### Minimum direct gaps of crystals that contain germanium: calculated values

Calculations with LDA (VWN) in FLEUR provided the minimum direct gaps of the 17 crystals that contain germanium collected in the following table. The calculations rest on crystal structures obtained beforehand by relaxation with r2SCAN+rVV10. The mean atomic mass requires no calculation of the crystal, since it is fixed by the chemical formula.

```
crystal            mean atomic mass (u)  minimum direct gap (eV)
Ge2P2Te5 (P-3m1)                  93.91                    0.274
GeBiSb3Te7 (P3m1)                128.34                    0.285
Ge2Sb2Te5 (P-3m1)                114.09                    0.412
Ge4Te3Se (Pm)                     94.04                    0.434
GeBiSb3S7 (P3m1)                  72.61                    0.437
GeBi2Se4 (R3m)                   115.21                    0.443
ScGe2SbTe5 (P3m1)                105.55                    0.513
GeBi2Te4 (R-3m)                  143.00                    0.597
Ge2Bi2Te5 (P-3m1)                133.47                    0.623
Ge3Te2Se (P3m1)                   92.01                    0.629
GeSe (Pnma)                       75.80                    0.768
Ge4Se3S (Pm)                      69.94                    0.871
GeSnSeS (P2_1/m)                  75.59                    0.889
CdGeO2 (P4mm)                     54.26                    1.222
PdGeS3 (C2/m)                     55.05                    1.313
CdGeO2 (P4/nmm)                   54.26                    1.696
GeO (P4/nmm)                      44.31                    1.723
```

- The minimum direct gap ranges from 0.274 eV for Ge2P2Te5 to 1.723 eV for GeO.
- As a rule, though with some deviations, the crystals whose minimum direct gap is larger are those whose mean atomic mass is lower.
- One deviation concerns GeBi2Te4 and Ge2P2Te5. The minimum direct gap is larger for GeBi2Te4, at 0.597 eV against 0.274 eV, but the mean atomic mass of GeBi2Te4, 143.00 u, is higher than that of Ge2P2Te5, 93.91 u.